## Calculated maximum atomic spin moment and density of states near the Fermi level of point defects in crystals that contain vanadium

This table contains maximum atomic spin moment and density of states near the Fermi level of 9 point defects in crystals that contain vanadium. The values come from PBEsol calculations run in SIESTA. Relaxation of the structures had been done separately with PBE.

| crystal | crystal structure | defect | max. spin moment of an atom (μB) | DOS within 0.4 eV of the Fermi level (states/eV per atom) |
|---|---|---|---|---|
| VPt3 | Cu3Au type | H interstitial, cell of 33 atoms | 1.5 | 1.02 |
| V2AlO4 | I4_1/amd | V vacancy, cell of 27 atoms | 1.9 | 0.52 |
| Hf2TiVN4 | P2/m | Sn-doped, cell of 32 atoms | 1.5 | 0.39 |
| Ta3Nb2VN6 | P3 | N vacancy (next to 1 Nb, 3 Ta and 1 V), cell of 35 atoms | 0.6 | 0.23 |
| V5Si3 | P6_3/mcm | Mo-doped, cell of 32 atoms | 0.0 | 0.96 |
| VSiC2 | P3m1 | 12.5% P | 0.0 | 0.52 |
| ScVSi2S2 | P4mm | Cr-doped, cell of 24 atoms | 2.3 | 0.42 |
| Ti4VCN4 | R3m | 25% O | 1.3 | 0.50 |
| TiVSi4 | P2_1/m | Cr-doped, cell of 24 atoms | 1.5 | 0.48 |

The highest density of states near the Fermi level in the table belongs to the H interstitial in VPt3 (1.02 states/eV per atom), the lowest to the N vacancy in Ta3Nb2VN6 (0.23 states/eV per atom). Density of states near the Fermi level and maximum atomic spin moment show no consistent connection in these data. Of the crystals listed, 3 contain nitrogen. Their mean density of states near the Fermi level is 0.37 states/eV per atom, against 0.65 states/eV per atom for the others.